Effective hole mass, density, effective electron mass and formation energy of crystals of space group Cm that contain arsenic

The table lists the effective hole mass, density, effective electron mass and formation energy of 9 crystals of space group Cm that contain arsenic, as calculated with PBE in VASP.

```
crystal,hole mass (mₑ),density (g/cm³),electron mass (mₑ),formation energy (eV/atom)
Al3B3Bi2SbAs3,0.10,5.5,0.062,0.131
Ga8As7P,0.06,4.9,0.020,-0.354
AlGa5As6,0.06,4.8,0.022,-0.369
AlGa7As7P,0.09,4.8,0.037,-0.359
Ga3In2As2P3,0.09,4.7,0.036,-0.312
Ga2AsP,0.12,4.6,0.054,-0.374
Al4GaIn2As6P,0.15,4.3,0.067,-0.397
Al6Sb3As2P,0.20,3.7,0.104,-0.295
Al8In2As5P5,0.42,3.5,0.349,-0.479
```

The density ranges from 3.5 g/cm³ for Al8In2As5P5 to 5.5 g/cm³ for Al3B3Bi2SbAs3. Crystals with a higher density tend to have a smaller effective hole mass. This tendency is not followed by Al3B3Bi2SbAs3 and AlGa5As6. Although Al3B3Bi2SbAs3 has the higher density (5.5 g/cm³ against 4.8 g/cm³), its effective hole mass is larger (0.10 mₑ against 0.06 mₑ).